## Density, volume per atom, shear modulus and bulk modulus of crystals that contain boron

The table below lists the density, volume per atom, shear modulus and bulk modulus of 10 crystals that contain boron, as calculated with PET-OMat-S in UPET.

```
crystal	structure	density (g/cm³)	volume per atom (Å³)	shear modulus (GPa)	bulk modulus (GPa)
Co3NiB2	Fmm2	8.218	8.66	112	260.4
Co4Ni3PtB4	Amm2	9.806	9.17	89	249.3
AlInB2N4	P3m1	4.834	9.42	49	207.5
Ti2BC	P2_1/m	4.635	10.62	135	202.7
Hf2Nb4B2C3	C2	8.993	13.20	142	202.1
Ga2BP3	I-4m2	3.850	17.48	64	98.7
LaMgBN	P4/nmm	4.920	15.86	46	89.4
Al2GaB3As6	Cm	4.543	18.45	61	87.3
ScAlInBP4	Cm	3.552	18.78	40	70.1
BPO4	I-4	2.662	11.00	68	60.2
```

The extremes of the density in this set are Co4Ni3PtB4, at 9.806 g/cm³, and BPO4, at 2.662 g/cm³, the former being the highest and the latter the lowest. A higher density is usually accompanied by a higher bulk modulus in this table.

An exception is Hf2Nb4B2C3 compared with AlInB2N4. Its density is higher: 8.993 g/cm³ versus 4.834 g/cm³. Its bulk modulus is lower: 202.1 GPa versus 207.5 GPa. LaMgBN and Ti2BC also run against the tendency: the density is higher for LaMgBN, at 4.920 g/cm³ compared with 4.635 g/cm³, while the bulk modulus of LaMgBN, 89.4 GPa, is lower than that of Ti2BC, 202.7 GPa.